The rows hold 15 crystals of space group R3m. Their density and mean nearest-neighbour distance are calculated values, obtained with PBEsol+D3(BJ) in SIESTA 5.4.2. Mean atomic mass comes from the formula alone, not from the calculations.

| crystal | density (g/cm³) | mean nearest-neighbour distance (Å) | mean atomic mass (u) |
|---|---|---|---|
| BiSbTe3 | 7.5 | 3.0549 | 142.71 |
| InTe | 6.0 | 2.7952 | 121.21 |
| CdTe | 5.9 | 2.7903 | 120.00 |
| Sb2TeSe2 | 6.5 | 2.9019 | 105.81 |
| ZnCdSe2 | 5.6 | 2.4851 | 83.93 |
| In5As2P3 | 5.2 | 2.5552 | 81.69 |
| MgHgS2 | 5.0 | 2.4674 | 72.25 |
| GaIn3P4 | 4.7 | 2.4625 | 67.26 |
| Zn2SeS | 4.8 | 2.3485 | 60.45 |
| ZnSnN2 | 6.5 | 2.0326 | 53.03 |
| Al5As4P | 3.5 | 2.4227 | 46.56 |
| ZnGeN2 | 6.0 | 1.8744 | 41.51 |
| AlGaPN | 3.9 | 2.0585 | 35.42 |
| ZnSiN2 | 4.9 | 1.7748 | 30.37 |
| H6CNF | 1.2 | 1.1543 | 5.67 |

The largest mean nearest-neighbour distance belongs to BiSbTe3 (3.0549 Å), and the smallest mean nearest-neighbour distance to H6CNF (1.1543 Å). Crystals with a higher mean atomic mass tend to have a larger mean nearest-neighbour distance. InTe breaks the tendency. With 121.21 u, its mean atomic mass is higher than the 105.81 u of Sb2TeSe2. Its mean nearest-neighbour distance of 2.7952 Å is smaller than the 2.9019 Å of Sb2TeSe2. Replacing one element by the next in its group gives ZnSiN2 1.7748 Å, ZnGeN2 1.8744 Å, ZnSnN2 2.0326 Å. The mean nearest-neighbour distance increases each time.